**Tabulated density of states near the Fermi level and defect formation energy for point defects in crystals that contain niobium**

Calculated values of the density of states near the Fermi level and defect formation energy are given below for 17 point defects in crystals that contain niobium. They were obtained with PBEsol, using VASP 6.6.1.

| crystal | crystal structure | defect | DOS within 0.4 eV of the Fermi level (states/eV per atom) | defect formation energy (eV) |
|---|---|---|---|---|
| NbVO4 | Imm2 | O interstitial, cell of 25 atoms | 0.33 | -1.234 |
| TiNbCo4 | F-43m | Nb-on-Co antisite, cell of 24 atoms | 1.34 | 0.943 |
| TiNb2MoN4 | P2/m | H interstitial, cell of 33 atoms | 0.33 | 1.290 |
| YNbMo4 | F-43m | Mo vacancy, cell of 23 atoms | 0.87 | 3.093 |
| HfTi2Nb2N5 | C2/m | N vacancy (next to 2 Hf, 1 Nb and 3 Ti), cell of 29 atoms | 0.42 | 2.998 |
| Ti3NbCo8 | P-4m2 | Ti vacancy (next to 12 Co and 4 Ti), cell of 23 atoms | 1.41 | 3.152 |
| TaNbC2 | Pmma | Nb vacancy, cell of 31 atoms | 0.43 | 5.320 |
| Nb2W2AsP3 | Fmm2 | W-on-Nb antisite, cell of 24 atoms | 0.41 | 1.397 |
| NbAl10Mo | P312 | Nb-on-Al antisite (site 1 of 5), cell of 36 atoms | 0.34 | 0.279 |
| TiTa2NbCo8 | P3m1 | Co vacancy (site 3 of 4), cell of 35 atoms | 1.41 | 2.219 |
| TiNbCN | R3m | C interstitial, cell of 29 atoms | 0.36 | 4.515 |
| Nb3Al | Pm-3n | Nb vacancy, cell of 31 atoms | 1.13 | 2.045 |
| TiNb3Co8 | P-4m2 | Co vacancy (site 1 of 2), cell of 23 atoms | 1.46 | 2.138 |
| NbMoAs2 | P-3m1 | As-on-Nb antisite (site 1 of 2), cell of 32 atoms | 0.47 | 3.301 |
| HfTaNb4N6 | Amm2 | Nb vacancy (site 1 of 4), cell of 23 atoms | 0.28 | 3.095 |
| TiTa2NbC4 | P2/m | Ti vacancy, cell of 31 atoms | 0.28 | 5.948 |
| TiNbC2 | R-3m | Ti vacancy, cell of 27 atoms | 0.28 | 7.041 |

Within this set of crystals, the defect formation energy shows no evident dependence on the density of states near the Fermi level. The defect energies refer to neutral defects, with atoms exchanged with the pure elements.